Table of maximum atomic spin moment and distance to the site's neighbours for point defects in crystals that contain vanadium

In the table, 14 point defects in crystals that contain vanadium are given with their maximum atomic spin moment and distance to the site's neighbours, which were obtained from PBE calculations in VASP 6.6.1.

| crystal | crystal structure | defect | max. spin moment of an atom (μB) | mean distance to neighbours (Å) |
|---|---|---|---|---|
| ZrTi2VC4 | Pmmm | Mn-doped, cell of 32 atoms | 2.303 | 2.142 |
| Zr3VN4 | Pm-3m | Mo-doped, cell of 32 atoms | 1.931 | 2.322 |
| VSiC2 | P3m1 | 12.5% P | 0.166 | 2.271 |
| Ti4VCN4 | R3m | 8.33% O | 0.651 | 2.241 |
| HfV2MoO8 | Cmmm | Nb-doped, cell of 24 atoms | 1.589 | 2.001 |
| KVH3 | cubic perovskite | Cr-doped, cell of 40 atoms | 3.584 | 1.944 |
| TiVO3 | R3c | Sn-doped, cell of 40 atoms | 1.890 | 2.100 |
| CaV2O6 | C2/m | 25% Mo | 0.394 | 1.891 |
| V2Mn2O7 | C2/m | 25% Ti | 4.298 | 1.863 |
| Mg7V | Fm-3m | 3.57% Na | 2.563 | 3.164 |
| VWC2 | Pmm2 | 25% B | 0.050 | 2.191 |
| LiMgVO4 | Cmcm | P-doped, cell of 28 atoms | 0.331 | 2.199 |
| VCo2Sn | Heusler | 12.5% Al | 1.317 | 2.486 |
| V3C2F | P-4m2 | 8.33% Sn | 0.683 | 2.404 |

Between maximum atomic spin moment and distance to the site's neighbours, no clear connection can be made out for these crystals. A mean distance to the site's neighbours of 2.011 Å is found for the 5 crystals that contain oxygen, compared with 2.352 Å for the rest.